## Transverse speed of sound, density and mean nearest-neighbour distance for a set of crystals of two elements

With r2SCAN in VASP, the transverse speed of sound, density and mean nearest-neighbour distance were calculated for 9 crystals of two elements. The table collects the results. Mean atomic masses are derived from the formulas and do not come from the calculations.

| crystal | structure | mean atomic mass (u) | transverse speed of sound (km/s) | density (g/cm³) | mean nearest-neighbour distance (Å) |
|---|---|---|---|---|---|
| TaC | NiAs type | 96.5 | 3.71 | 13.6 | 2.2760 |
| YAu | CsCl type | 142.9 | 1.87 | 10.3 | 3.1066 |
| MoN | WC type | 55.0 | 4.48 | 9.0 | 2.1809 |
| Al3Pd5 | Cmmm | 76.6 | 2.80 | 8.9 | 2.5927 |
| RuSi | P2_13 | 64.6 | 3.70 | 8.2 | 2.3802 |
| AlCu3 | Cu3Au type | 54.4 | 2.55 | 7.5 | 2.5777 |
| SiGe | P-3m1 | 50.4 | 4.01 | 3.9 | 2.3961 |
| SiGe | Pmm2 | 50.4 | 4.01 | 3.9 | 2.3826 |
| ScAl2 | cubic Laves | 33.0 | 5.07 | 3.0 | 2.8248 |

Crystals with a higher mean atomic mass mostly have a lower transverse speed of sound, though not every pair follows this. Not every pair follows this. TaC has a higher mean atomic mass than AlCu3, 96.5 u against 54.4 u, yet its transverse speed of sound is higher: 3.71 km/s against 2.55 km/s. Of all entries, ScAl2 has the highest transverse speed of sound (5.07 km/s) and YAu the lowest (1.87 km/s).